Table of density, Poisson's ratio and transverse speed of sound for crystals of three elements

Below are the density, Poisson's ratio and transverse speed of sound of 14 crystals of three elements. These were computed, not measured. We used PET-OMAD-S as run in UPET 0.3.1. The mean atomic mass came from the formula alone, not from the calculations.

| crystal | structure | density (g/cm³) | Poisson's ratio | transverse speed of sound (km/s) | mean atomic mass (u) |
|---|---|---|---|---|---|
| CdSiN2 | P3m1 | 5.81 | 0.311 | 3.39 | 42.1 |
| BaTiO3 | cubic perovskite | 6.17 | 0.234 | 4.23 | 46.6 |
| TiMo3C4 | C2/m | 7.91 | 0.287 | 4.38 | 48.0 |
| Ga3Sb2P5 | R3m | 4.71 | 0.269 | 2.76 | 60.8 |
| Ag3AsS4 | I-42m | 5.00 | 0.401 | 1.62 | 65.8 |
| Si4Ge5Pb | I-4m2 | 4.93 | 0.340 | 2.21 | 68.3 |
| KZnSb | P4/nmm | 4.49 | 0.254 | 1.78 | 75.4 |
| Si2Ge3Pb | Cm | 5.49 | 0.286 | 2.33 | 80.2 |
| ZnBi2S4 | I-42d | 5.72 | 0.339 | 1.89 | 87.4 |
| RbAg3Br4 | Pm-3m | 5.66 | 0.373 | 1.30 | 91.1 |
| Ge7Pb3C2 | Cm | 7.12 | 0.410 | 1.15 | 96.2 |
| ZnHgSe2 | P3m1 | 6.92 | 0.344 | 1.66 | 106.0 |
| ZnHgPd6 | P-6m2 | 12.52 | 0.396 | 1.76 | 113.1 |
| Hf2AlRu3 | P-3m1 | 12.37 | 0.288 | 2.82 | 114.5 |

Of all the crystals, Ge7Pb3C2 reached the highest Poisson's ratio: 0.410. BaTiO3 had the lowest Poisson's ratio: 0.234. Poisson's ratio and transverse speed of sound tended to move in opposite directions. A higher Poisson's ratio usually came with a lower transverse speed of sound.

An exception appeared with CdSiN2. Its Poisson's ratio of 0.311 exceeded the 0.254 of KZnSb. Its transverse speed of sound of 3.39 km/s was nonetheless higher than that of KZnSb, which was 1.78 km/s. By Poisson's ratio, TiMo3C4 and Hf2AlRu3 were almost twins, with 0.287 and 0.288. By transverse speed of sound they were not, with 4.38 km/s and 2.82 km/s.